GPAW 26.7.0 calculations at the GLLB-SC level were carried out for 15 crystals that contain boron, and the resulting minimum direct gaps are tabulated below. Prior to these calculations, all structures were relaxed using r2SCAN. The column of mean atomic masses is taken from the formulas and does not stem from the calculations.

| crystal | minimum direct gap (eV) | mean atomic mass (u) |
|---|---|---|
| Al2BSb3 (I-4m2) | 0.248 | 72 |
| B2SbP (P-4m2) | 0.983 | 44 |
| B2Te5 (I4/m) | 1.583 | 94 |
| B3P2N (Imm2) | 1.587 | 18 |
| B3AsP2 (Cmc2_1) | 1.826 | 28 |
| B2AsP (Cm) | 1.873 | 32 |
| BAs (zinc blende) | 3.858 | 43 |
| AlBN2 (Cm) | 5.027 | 16 |
| AlB2N3 (Imm2) | 5.653 | 15 |
| AlB2N3 (Cc) | 6.172 | 15 |
| AlBN2 (P3m1) | 6.394 | 16 |
| GaBO3 (R-3c) | 6.752 | 26 |
| AlB2N3 (Cmc2_1) | 7.209 | 15 |
| AlBN2 (Pca2_1) | 7.592 | 16 |
| B2O3 (P3_121) | 11.162 | 14 |

Where the mean atomic mass is higher, the minimum direct gap is, as a rule, smaller. Against this trend, the minimum direct gap of BAs (3.858 eV) is larger than that of B3P2N (1.587 eV), even though the mean atomic mass of BAs (43 u) is higher than that of B3P2N (18 u). Also inconsistent with the tendency are the values for GaBO3 and AlBN2 (Cm). The minimum direct gap of GaBO3 is larger (6.752 eV against 5.027 eV), even though GaBO3 has the higher mean atomic mass (26 u against 16 u). Among the crystals listed, B2O3 has the largest minimum direct gap, at 11.162 eV, and Al2BSb3 the smallest, at 0.248 eV. For the 4 crystals that contain phosphorus, the minimum direct gap averages 1.567 eV, whereas the remaining crystals average 5.605 eV.